### Calculated density and volume per atom for crystals that contain phosphorus

This table gives calculated values of the density and volume per atom for 12 crystals that contain phosphorus, obtained with SevenNet-l3i5+D3(BJ) in SevenNet. The mean atomic mass is obtained from the formula alone and is not an outcome of the calculations. Such calculations leave open whether all these crystals can be made. Several of them exist only on paper.

```
crystal       structure  mean atomic mass (u)  density (g/cm³)  volume per atom (Å³)
AlGaAsP            Pmm2                 50.65            3.933                21.386
GaPO4               I-4                 27.45            3.097                14.716
Ga5InAsP5            Cm                 57.77            4.425                21.680
Al2In2Sb2AsP         Pm                 79.13            4.661                28.191
Ga5As3P2            R3m                 63.53            4.878                21.626
AlInP2              R3m                 50.94            3.741                22.610
GaInP2            P-4m2                 61.62            4.509                22.695
AlInSbP             R3m                 73.63            4.447                27.493
In2AsP              R3m                 83.88            5.148                27.056
AlInSbP            Pmm2                 73.63            4.517                27.069
P2S5               Fdd2                 31.75            2.167                24.331
Al2BiPO8           P222                 35.16            3.864                15.110
```

No crystal in the table exceeds the volume per atom of Al2In2Sb2AsP, which is 28.191 Å³, and none falls below that of GaPO4, which is 14.716 Å³. With some exceptions, the crystals with larger volumes per atom are also those with higher mean atomic masses. Compare P2S5 (volume per atom 24.331 Å³, mean atomic mass 31.75 u) with Ga5As3P2 (volume per atom 21.626 Å³, mean atomic mass 63.53 u). The volume per atom is larger for P2S5, but the mean atomic mass is lower, contrary to the tendency. Averaged over the 3 crystals that contain antimony, the volume per atom is 27.584 Å³, compared with 21.246 Å³ for the rest.